## Crystals of space group P4/mmm that contain oxygen: band gaps

Listed below are 10 crystals of space group P4/mmm that contain oxygen with their band gaps, as computed with vdW-DF2 in SIESTA. Before these calculations, the structures had been relaxed with PBEsol. The column of mean atomic mass depends only on the formula of each crystal, not on the calculations.

```
crystal     band gap (eV)  mean atomic mass (u)
HfNbPb2O6           0.000                 78.18
BaCaNb2O6           0.000                 45.92
BaNb2PbO6           0.000                 62.63
NaLaTi2O6           2.013                 35.36
ZrTiPb2O6           1.725                 64.95
Ru2SnPb3O9          0.000                 72.43
LiLaTi2O6           2.059                 33.76
Hf2SnPb3O9          2.576                 82.75
Sr3Fe2CuO6          0.000                 44.51
TiSnPb2O6           1.914                 67.70
```

For these crystals, the mean atomic mass and the band gap appear unrelated. The mean band gap is 1.928 eV for the 4 crystals that contain titanium and 0.429 eV for the rest.